The table gives density, density of states near the Fermi level and mean nearest-neighbour distance for 11 crystals of space group P-6m2, calculated with r2SCAN+D3(BJ) in GPAW.

```
crystal     density (g/cm³)  DOS within 0.2 eV of the Fermi level (states/eV per atom)  mean nearest-neighbour distance (Å)
BaAlSi                3.861                                                        0.5                               2.8481
ScNbTe2Se2            5.910                                                        1.0                               2.7367
HfWTe2Se2             8.667                                                        0.3                               2.7080
ZrReTe2S2             7.263                                                        0.9                               2.6588
ScTaP2Cl2             5.161                                                        0.6                               2.6013
TaAlSe4               6.546                                                        1.0                               2.5766
TiWSe2S2              6.366                                                        0.4                               2.4806
TaWS4                 7.308                                                        0.4                               2.4345
Zn2PCl                4.129                                                        0.1                               2.4232
Zn2PH                 4.301                                                        0.0                               2.2864
ZnAl2GeO6             4.649                                                        0.1                               1.8456
```

- As a rule, though with exceptions, a crystal with a larger mean nearest-neighbour distance here also has a higher density of states near the Fermi level.
- One exception: BaAlSi has a larger mean nearest-neighbour distance than TaAlSe4, 2.8481 Å against 2.5766 Å, but a lower density of states near the Fermi level, 0.5 states/eV per atom against 1.0 states/eV per atom.
- BaAlSi has the largest mean nearest-neighbour distance in the table, at 2.8481 Å, and ZnAl2GeO6 the smallest, at 1.8456 Å.
- For ScNbTe2Se2 and HfWTe2Se2 the mean nearest-neighbour distance is nearly equal, 2.7367 Å against 2.7080 Å, whilst the density of states near the Fermi level is 1.0 states/eV per atom against 0.3 states/eV per atom.